## Electronic permittivity and lattice parameter a computed for crystals of space group R3m that contain phosphorus

Calculations with PBEsol in the unnamed plane-wave code gave the electronic permittivity and lattice parameter a of the 9 crystals of space group R3m that contain phosphorus listed here. Calculations of this kind did not show whether all of these crystals can be made, and some of them exist only on paper.

```
crystal     electronic relative permittivity   a (Å)
Al3In2AsP4                             9.537  4.0117
AlInP2                                 9.495  4.0092
Al7As6P                                9.323  3.9920
Al5As3P2                               8.998  3.9536
Al2AsP                                 8.867  3.9388
ZnAlPSe                                7.793  3.9126
Al3Ga2AsP4                             9.527  3.8893
Al4GaP5                                8.739  3.8642
AlBP2                                  9.934  3.5042
```

Sorting the crystals by lattice parameter a left their values of electronic permittivity without any clear pattern. The electronic permittivity ranged from 7.793 for ZnAlPSe to 9.934 for AlBP2.